### Fermi velocity, volume per atom and density computed for crystals of the CsCl type

This table contains calculated values of the Fermi velocity, volume per atom and density for 9 crystals of the CsCl type. The calculations were made with WC in GPAW.

| crystal | mean Fermi velocity (×10⁵ m/s) | volume per atom (Å³) | density (g/cm³) |
|---|---|---|---|
| SnSe | 7.546 | 23.425 | 7.01 |
| VPt | 3.008 | 14.755 | 13.84 |
| ZnO | 1.470 | 9.267 | 7.29 |
| CdO | 1.595 | 11.964 | 8.91 |
| LaZn | 4.275 | 25.154 | 6.74 |
| FeRu | 4.065 | 12.530 | 10.40 |
| GeSe | 8.064 | 19.728 | 6.38 |
| ZnAu | 15.243 | 15.482 | 14.07 |
| PbSe | 5.311 | 25.376 | 9.36 |

The volume per atom mostly increases along with the Fermi velocity. ZnAu does not follow this tendency. Compared with LaZn, it has the higher Fermi velocity (15.243 ×10⁵ m/s against 4.275 ×10⁵ m/s), but the smaller volume per atom (15.482 Å³ against 25.154 Å³). GeSe is also an exception. Although a higher Fermi velocity is recorded for GeSe than for PbSe (8.064 ×10⁵ m/s vs. 5.311 ×10⁵ m/s), a smaller volume per atom is obtained for it (19.728 Å³ vs. 25.376 Å³). The Fermi velocity ranges from 1.470 ×10⁵ m/s for ZnO to 15.243 ×10⁵ m/s for ZnAu.